Crystals that contain zinc: band gaps

The following table presents calculated values of the band gaps for 11 crystals that contain zinc. The calculations were performed in FLEUR with PBEsol. The calculations were performed on crystal structures that had first been relaxed with HSE06. The mean atomic mass requires no calculation. It is obtained from the formula of each crystal.

| crystal | band gap (eV) | mean atomic mass (u) |
|---|---|---|
| HfZn2SiO6 (R3) | 3.4 | 43.33 |
| ZnGeO3 (R-3) | 2.5 | 37.20 |
| ZnSiSbAs (I2_12_12_1) | 0.3 | 72.54 |
| Mg5ZnO6 (P-6m2) | 2.6 | 23.57 |
| ZnTe (wurtzite) | 1.1 | 96.49 |
| Zn2SeO (P-4m2) | 0.3 | 56.43 |
| ZnGaCuS3 (Cm) | 0.5 | 49.14 |
| BaZnO2 (Cmcm) | 2.2 | 58.68 |
| ZnTe (P6_422) | 0.3 | 96.49 |
| Zn2SeS (P-4m2) | 1.4 | 60.45 |
| BaSrZn2O4 (Amm2) | 2.1 | 52.46 |

The band gap and the mean atomic mass tend to move in opposite directions: crystals with a larger band gap mostly show a lower mean atomic mass. Compared with Zn2SeO, ZnTe (wurtzite) has the larger band gap (1.1 eV against 0.3 eV) and nevertheless the higher mean atomic mass (96.49 u against 56.43 u), contrary to the tendency. Separating the 6 crystals that contain oxygen from the remainder gives mean values of the band gap of 2.2 eV and 0.7 eV, respectively.